# Sheets that contain zinc compared by electron affinity, band gap and ionisation energy

The table lists electron affinity, band gap and ionisation energy for 8 sheets that contain zinc, calculated with HSE06@PBE in GPAW 26.7.0. The geometries were taken from an earlier relaxation with PBE+D3(BJ).

| crystal | form | electron affinity (eV) | band gap (eV) | ionisation energy (eV) |
|---|---|---|---|---|
| MgZnCl4 | 4 layers | 3.02 | 5.907 | 8.928 |
| MgZnBr4 | 3 layers | 3.32 | 4.621 | 7.942 |
| ZnSnBr6 | 2 layers | 4.93 | 2.999 | 7.926 |
| ZnCdBr4 | single layer | 3.39 | 4.465 | 7.853 |
| ZnGeBr6 | single layer | 5.27 | 2.479 | 7.753 |
| MgZnI4 | 2 layers | 3.87 | 2.863 | 6.730 |
| ZnPS3 | 2 layers | 3.43 | 3.270 | 6.704 |
| ZnSe | 2 layers | 3.42 | 2.970 | 6.389 |

The band gap and the ionisation energy tend to rise together: a larger band gap usually comes with a higher ionisation energy. ZnPS3 and ZnGeBr6 go against this. The band gap is 3.270 eV for ZnPS3 and 2.479 eV for ZnGeBr6, while the ionisation energy is 6.704 eV for ZnPS3 and 7.753 eV for ZnGeBr6, so ZnPS3 has the lower ionisation energy despite its larger band gap. For the ionisation energy, the two ends of the table are ZnSe at 6.389 eV and MgZnCl4 at 8.928 eV.